## Calculated shear modulus and elastic constant C11 for crystals that contain strontium

For 9 crystals that contain strontium, the shear modulus and elastic constant C11 were calculated with PBEsol using the unnamed code, and the results are collected in the table below.

```
crystal               structure  shear modulus (GPa)  C11 (GPa)
CsSrI3         cubic perovskite                 6.57      36.28
BaSr3Sb2O                  I4mm                25.90      84.50
Sr2CaGa3Sn3H3                R3                33.47     117.44
SrVP2                    I4/mmm                40.26     117.61
SrHfP2                     R-3m                53.77     148.91
SrCaO2                   P4/mmm                67.34     189.84
KSrTi2O6                 P4/mmm               104.00     303.42
BaSrMn2O6                 Fm-3m               115.52     316.64
Sr2ScNbO6                 Fm-3m                97.09     328.47
```

At the top of the range for shear modulus is BaSrMn2O6, with 115.52 GPa. At the bottom is CsSrI3, with 6.57 GPa. If the crystals are compared in pairs, the one with the higher shear modulus usually also has the higher elastic constant C11. The trend does not hold everywhere. Compare KSrTi2O6 and Sr2ScNbO6, with a shear modulus of 104.00 GPa and 97.09 GPa respectively. Although KSrTi2O6 has the higher shear modulus, its elastic constant C11 of 303.42 GPa is lower than the 328.47 GPa found for Sr2ScNbO6. For the 5 crystals that contain oxygen, the mean shear modulus comes to 81.97 GPa. For all other crystals it is 33.52 GPa.